Below are calculated values of change in volume per atom, distance to the site's neighbours, substitution energy and maximum gap near the Fermi level for 8 point defects in crystals that contain aluminium. The calculations used PBE in Quantum ESPRESSO 7.5.

```
crystal,crystal structure,defect,change in volume (%),mean distance to neighbours (Å),substitution energy (eV),max. gap near the Fermi level (eV)
Al2PN,P3m1,"Ga-doped, cell of 36 atoms",0.5,2.1709,1.2,0.3
Sc3AlN4,Pm-3m,"Si-doped, cell of 32 atoms",4.7,2.4051,7.9,0.6
AlGa2AsP2,Imm2,"N-doped, cell of 30 atoms",-3.9,2.0420,0.5,1.0
Al5GaAs3P3,Cm,"Se-doped, cell of 24 atoms",0.3,2.5699,0.4,1.2
AlAs,zinc blende,"Te-doped, cell of 32 atoms",1.4,2.7405,1.3,1.2
AlP,zinc blende,"Te-doped, cell of 32 atoms",1.8,2.7032,1.5,1.3
AlCuS2,I-42d,"Zn-doped, cell of 32 atoms",1.5,2.3848,1.3,1.4
LaYAl2O6,R32,"Ba-doped, cell of 40 atoms",1.8,2.5830,4.2,4.4
```

The substitution energy ranges from 0.4 eV for Se-doped Al5GaAs3P3 to 7.9 eV for Si-doped Sc3AlN4. Where the substitution energy is higher, the change in volume per atom is mostly larger too. N-doped AlGa2AsP2 has a higher substitution energy than Se-doped Al5GaAs3P3, at 0.5 eV against 0.4 eV. Yet its change in volume per atom is smaller, at -3.9 % against 0.3 %. Split the table into the 4 crystals that contain phosphorus and the rest. The mean substitution energy is 0.9 eV for the first group and 3.7 eV for the second. Each defect is neutral. The pure elements serve as the source and sink of atoms in the energies.